# Results for crystals that contain germanium: density and volume per atom

The density and volume per atom of 11 crystals that contain germanium are listed below. They were computed with VASP, using r2SCAN+rVV10. The mean atomic mass follows directly from the formula. No calculation is needed for it.

```
crystal,density (g/cm³),mean atomic mass (u),volume per atom (Å³)
SiGe2SnO8 (Immm),6.05,35.00,9.605
SiGeSn2O8 (Immm),6.30,38.84,10.235
GeSnO4 (P-3m1),5.89,42.56,12.007
GeO (rock salt),5.62,44.31,13.086
CoSiGe (half-Heusler),6.61,53.22,13.360
ScCuGe (P-62m),6.24,60.38,16.066
Ge2SeS (P4/mmm),5.13,64.07,20.737
GeTe (Ibam),4.63,100.11,35.892
GeTe (Cmcm),5.38,100.11,30.872
GeSnTe4 (P-3m1),6.70,116.96,29.001
GeBi2Te4 (R-3m),7.27,143.00,32.679
```

The volume per atom ranges from 9.605 Å³ for SiGe2SnO8 to 35.892 Å³ for GeTe (Ibam). As a tendency, the volume per atom is larger in crystals whose mean atomic mass is higher. This does not hold for every pair. Compare GeSnTe4 with GeTe (Ibam). The mean atomic mass is higher for GeSnTe4 (116.96 u) than for GeTe (Ibam) (100.11 u). Still, the volume per atom of GeSnTe4 is smaller, at 29.001 Å³ against 35.892 Å³. The mean volume per atom is 32.111 Å³ for the 4 crystals that contain tellurium. It is 13.585 Å³ for the remaining crystals.